Values of mean nearest-neighbour distance, Debye temperature and elastic constant C44 in crystals of three elements

Calculated mean nearest-neighbour distance, Debye temperature and elastic constant C44 (method SevenNet-0, code SevenNet 0.13.0) are tabulated for 18 crystals of three elements.

| crystal | structure | mean nearest-neighbour distance (Å) | elastic Debye temperature (K) | C44 (GPa) |
|---|---|---|---|---|
| Mg2Ni3N | R-3m | 2.274 | 464.18 | 41.09 |
| MgZn3Se4 | Pm-3m | 2.708 | 289.65 | 35.22 |
| MgIn2O4 | spinel | 2.100 | 416.27 | 59.51 |
| ZrTaC2 | P4/mmm | 2.289 | 551.37 | 112.41 |
| MgNiCu | P3m1 | 2.552 | 337.27 | 46.46 |
| GaAlAs2 | R3m | 2.482 | 305.39 | 27.03 |
| Si3Ge3N8 | R3 | 1.774 | 749.17 | 100.29 |
| NbCo4W | F-43m | 2.497 | 338.32 | 75.86 |
| In2AsP | P3m1 | 2.601 | 236.62 | 20.92 |
| Al2GaP3 | P3m1 | 2.382 | 389.60 | 26.31 |
| Fe6Ge2B | P-62m | 2.285 | 388.01 | 75.63 |
| CaAgP | P-62m | 2.771 | 267.98 | 20.67 |
| ReMoO6 | P4mm | 1.822 | 509.72 | 51.70 |
| RuWO4 | I4_1md | 1.982 | 393.01 | 56.45 |
| Ca3MgO4 | P4/mmm | 2.256 | 644.63 | 72.15 |
| Ge4Te3Se | Pm-3m | 2.969 | 274.73 | 19.87 |
| Sr4Te3Se | Pm-3m | 3.313 | 201.34 | 14.71 |
| NiRuSi4 | R-3m | 2.372 | 113.11 | 7.64 |

A higher Debye temperature mostly goes with a higher elastic constant C44. Mg2Ni3N and NbCo4W do not follow this: Mg2Ni3N has the higher Debye temperature (464.18 K against 338.32 K), but its elastic constant C44 is lower (41.09 GPa against 75.86 GPa). Splitting the table into the 3 crystals that contain phosphorus and the rest gives mean elastic constants C44 of 22.63 GPa and 53.07 GPa.